Distance to the site's neighbours, substitution energy and density of states near the Fermi level of point defects in crystals that contain carbon

Below are distance to the site's neighbours, substitution energy and density of states near the Fermi level of 12 point defects in crystals that contain carbon. We calculated them with Quantum ESPRESSO 7.5 at the PBE level.

| crystal | crystal structure | defect | mean distance to neighbours (Å) | substitution energy (eV) | DOS within 0.4 eV of the Fermi level (states/eV per atom) |
|---|---|---|---|---|---|
| Zr2HfCN2 | I4mm | W-doped, cell of 30 atoms | 2.30 | 3.4 | 0.3 |
| Ti4C3N | R-3m | Cl-doped, cell of 32 atoms | 2.38 | 3.3 | 0.3 |
| TaNbC2 | R-3m | Mo-doped, cell of 28 atoms | 2.25 | 1.4 | 0.3 |
| NbMoCN | P3m1 | W-doped, cell of 36 atoms | 2.21 | 0.8 | 0.3 |
| TaSiC2 | P6_3mc | P-doped, cell of 48 atoms | 2.41 | 0.6 | 0.3 |
| TaC | rock salt | B-doped, cell of 32 atoms | 2.25 | 0.1 | 0.3 |
| HfWCN | P3m1 | Zr-doped, cell of 36 atoms | 2.35 | 0.0 | 0.4 |
| TiC | rock salt | Ta-doped, cell of 32 atoms | 2.19 | 0.0 | 0.2 |
| ZrTi2VC4 | Pmmm | Nb-doped, cell of 32 atoms | 2.20 | -0.5 | 0.3 |
| Si2GeC | P6_3mc | P-doped, cell of 32 atoms | 2.38 | -0.8 | 0.2 |
| TaWSi2C4 | P3m1 | N-doped, cell of 32 atoms | 1.99 | -1.3 | 0.4 |
| GePb2C | R3m | B-doped, cell of 28 atoms | 2.44 | -1.3 | 0.3 |

The largest distance to the site's neighbours in the table belongs to B-doped GePb2C, at 2.44 Å. The smallest belongs to N-doped TaWSi2C4, at 1.99 Å. The density of states near the Fermi level does not follow the distance to the site's neighbours in any obvious way. Compare Ta-doped TiC and Nb-doped ZrTi2VC4. The distance to the site's neighbours is almost equal (2.19 Å and 2.20 Å). The density of states near the Fermi level is clearly different (0.2 states/eV per atom and 0.3 states/eV per atom).

The defects are neutral. Their energies are for atoms exchanged with the pure elements.